### Calculated density and minimum optical phonon frequency of crystals of space group I4/mmm

Below are 10 crystals of space group I4/mmm with their density and minimum optical phonon frequency, all computed with PET-OMat-S using UPET.

| crystal | density (g/cm³) | min. optical phonon at Γ (cm⁻¹) |
|---|---|---|
| SrC2 | 3.2 | 170 |
| Al5Cd2 | 4.6 | 13 |
| YSc2GaN4 | 5.2 | -166 |
| TiAl2Mo | 5.3 | 200 |
| ScCu2 | 6.3 | 155 |
| YRu2P2 | 7.5 | 114 |
| Ni4Sn2BiSb | 9.0 | -88 |
| ZrAu2 | 14.1 | 96 |
| TiAu2 | 14.3 | 109 |
| HfAu2 | 17.0 | 97 |

No pattern connecting minimum optical phonon frequency and density emerges from this table. Of all entries, TiAl2Mo reaches the highest minimum optical phonon frequency, 200 cm⁻¹, while YSc2GaN4 has the lowest minimum optical phonon frequency, -166 cm⁻¹.

A negative frequency in this table stands for an imaginary frequency, so the structure is not stable in this form.